## Table of band gap and formation energy for crystals that contain zinc

Below are band gap and formation energy for 16 crystals that contain zinc. Every value comes from r2SCAN calculations done in GPAW.

```
crystal       structure  band gap (eV)  formation energy (eV/atom)
MgZn2Si2GeP6         Cm           0.00                      -0.251
Mg2ZnSi2GeP6         Cm           0.00                      -0.267
ZnGa2Pt           P-3m1           0.00                      -0.368
ZnPb2TeSe2         Immm           0.00                      -0.476
ZnIn2Se4          I-42m           1.35                      -0.759
ZrZnCu2Se4         Ama2           0.39                      -0.780
TiZnTl2S4          C2/m           0.58                      -0.916
Zn2SeS               Pm           2.10                      -0.919
Mg3Zn2Pb3S8        C2/m           1.25                      -1.004
ZnTeO4             P2/c           1.47                      -1.312
Mg3ZnCl8             P1           5.61                      -1.892
Zn2SiSnO6        P2_1/c           2.97                      -1.949
Mg3Zn4CdO8           Pm           1.94                      -2.026
ZnAl2GeO6         P-6m2           0.00                      -2.143
MgZnO2             Pmm2           2.07                      -2.224
Hf4ZnCdO10         Amm2           4.14                      -3.134
```

Those that contain germanium, 3 in number, average a band gap of 0.00 eV. For the other crystals the mean is 1.84 eV. As a rule, though with exceptions, the band gap is smaller in crystals whose formation energy is higher. An exception is ZnIn2Se4 against ZnAl2GeO6. Its formation energy is higher (-0.759 eV/atom against -2.143 eV/atom), yet its band gap is larger (1.35 eV against 0.00 eV).